Using SIESTA 5.4.2 at the LDA level, we obtained the effective electron mass and volume per atom of 15 crystals that contain magnesium, as listed below.

```
crystal       structure  electron mass (mₑ)  volume per atom (Å³)
Mg5ZnO6            C2/m                 0.3                 9.186
Mg2CdO3            C2/m                 0.3                10.374
Mg2ZrHfO6            R3                 2.2                11.200
MgGa2In2CdO8         Cm                 0.2                12.051
Mg5HgO6           P-6m2                 0.3                12.073
Na2MgZnAs2        P-4m2                 0.1                20.229
MgZn2CdS4          P3m1                 0.2                21.042
Mg6As3P            R-3m                 0.1                22.756
Mg5Hg3SeS7         P3m1                 0.1                23.694
Na2MgSe2           Ibam                 0.2                24.101
MgPbTeSe            R3m                 0.2                26.641
Mg3TeSeS           Imm2                 0.2                26.765
Mg3Te2Se          I-4m2                 0.2                30.459
MgScTe2I          I-4m2                 0.5                32.482
Mg2PbI6             R3m                 0.5                34.308
```

At 34.308 Å³, the volume per atom of Mg2PbI6 is the largest in the table. That of Mg5ZnO6, 9.186 Å³, is the smallest. Comparing the effective electron mass with the volume per atom across the table reveals no clear trend. Of the crystals in the table, 5 contain oxygen. Their mean volume per atom is 10.977 Å³, whereas that of the others is 26.248 Å³. Some of these crystals exist only on paper, and calculations of this kind cannot tell whether all of them can be made.